### Calculated mean nearest-neighbour distance, surface energy and band gap of films with (0001) faces

For 6 films with (0001) faces, the mean nearest-neighbour distance, surface energy and band gap were calculated with PBE+D3 using SIESTA, and the results are gathered in the following table.

| crystal | crystal structure | film | mean nearest-neighbour distance (Å) | surface energy (J/m²) | band gap (eV) |
|---|---|---|---|---|---|
| SiO2(0001) | P3_121 | 9.1 Å | 1.61 | 2.542 | 3.7 |
| GeO2(0001) | P3_221 | 5.7 Å | 1.73 | 1.707 | 1.8 |
| In2O3(0001) | R-3c | 7.3 Å | 2.10 | 1.255 | 1.6 |
| ZnSnO3(0001) | R-3 | 9.5 Å | 2.01 | 0.881 | 1.9 |
| Sn3N4(0001) | P6_3/m | 8.6 Å | 2.06 | 1.583 | 0.0 |
| La2O3(0001) | P-3m1 | 18.1 Å | 2.44 | 1.033 | 4.0 |

Within this set, La2O3(0001) has the largest mean nearest-neighbour distance, at 2.44 Å, whereas SiO2(0001) has the smallest mean nearest-neighbour distance, at 1.61 Å. In most cases, a crystal whose mean nearest-neighbour distance is larger than that of another has the lower surface energy of the two, though some pairs depart from this pattern. The comparison between In2O3(0001) and ZnSnO3(0001) does not fit this picture. The mean nearest-neighbour distance of In2O3(0001) is 2.10 Å, larger than the 2.01 Å of ZnSnO3(0001), but the surface energy of In2O3(0001) is higher, at 1.255 J/m² compared with 0.881 J/m².